Crystals of space group R3m that contain phosphorus: band gaps

7 crystals of space group R3m that contain phosphorus were calculated with r2SCAN0 in the unnamed plane-wave code. The table gives their band gaps. The calculations used structures previously relaxed with PBE. Mean atomic mass needs no calculation. The formula fixes it.

```
crystal	band gap (eV)	mean atomic mass (u)
GaInSbP	1.3	84
In4SbAsP2	0.5	90
AlInSbP	1.5	74
InBSbP	1.8	70
InTlP2	0.8	95
Al4SbAsP2	1.8	46
Ga4SbAsP2	1.0	67
```

Crystals with a larger band gap mostly have a lower mean atomic mass. Counterexample: AlInSbP, band gap 1.5 eV, mean atomic mass 74 u, against Ga4SbAsP2, band gap 1.0 eV, mean atomic mass 67 u. The band gap is larger for AlInSbP, the mean atomic mass higher. Al4SbAsP2 1.8 eV, Ga4SbAsP2 1.0 eV, In4SbAsP2 0.5 eV. The band gap decreases at every step down the group.